Computed volume per atom, elastic constant C12 and formation energy of crystals that contain lithium

This memo covers 9 crystals that contain lithium. For each one the table gives volume per atom, elastic constant C12 and formation energy, as calculated with vdW-DF-cx in SIESTA.

| crystal | volume per atom (Å³) | C12 (GPa) | formation energy (eV/atom) |
|---|---|---|---|
| LiNbCl6 (R-3) | 22.7 | 10.1 | -1.679 |
| NaLi2As (Heusler) | 17.0 | 17.2 | -0.629 |
| Li2SnPb (P4/mmm) | 21.4 | 17.7 | -0.322 |
| LiMgCd (half-Heusler) | 21.7 | 32.5 | 0.133 |
| Li2InAg (F-43m) | 17.7 | 45.8 | -0.275 |
| Li2InNi (F-43m) | 14.9 | 53.1 | -0.145 |
| Li2InPd (F-43m) | 16.3 | 59.4 | -0.443 |
| LiLuCu2 (Heusler) | 16.2 | 70.5 | -0.030 |
| Li2InPt (F-43m) | 16.1 | 72.8 | -0.511 |

The highest elastic constant C12 in the table belongs to Li2InPt, at 72.8 GPa, and the lowest to LiNbCl6, at 10.1 GPa. Sorting by volume per atom mostly sorts by elastic constant C12 in reverse: crystals with a larger volume per atom generally show a lower elastic constant C12.

LiMgCd goes against this: its volume per atom is larger than that of NaLi2As (21.7 Å³ against 17.0 Å³), yet its elastic constant C12 is higher (32.5 GPa against 17.2 GPa). Likewise, LiLuCu2 has a larger volume per atom than Li2InNi (16.2 Å³ against 14.9 Å³), but an elastic constant C12 that is higher (70.5 GPa against 53.1 GPa). Averaged over the 4 crystals that contain indium, the elastic constant C12 is 57.8 GPa. The others average 29.6 GPa. In Li2InNi 53.1 GPa, Li2InPd 59.4 GPa, Li2InPt 72.8 GPa, where only one element changes down a group, the elastic constant C12 increases step by step.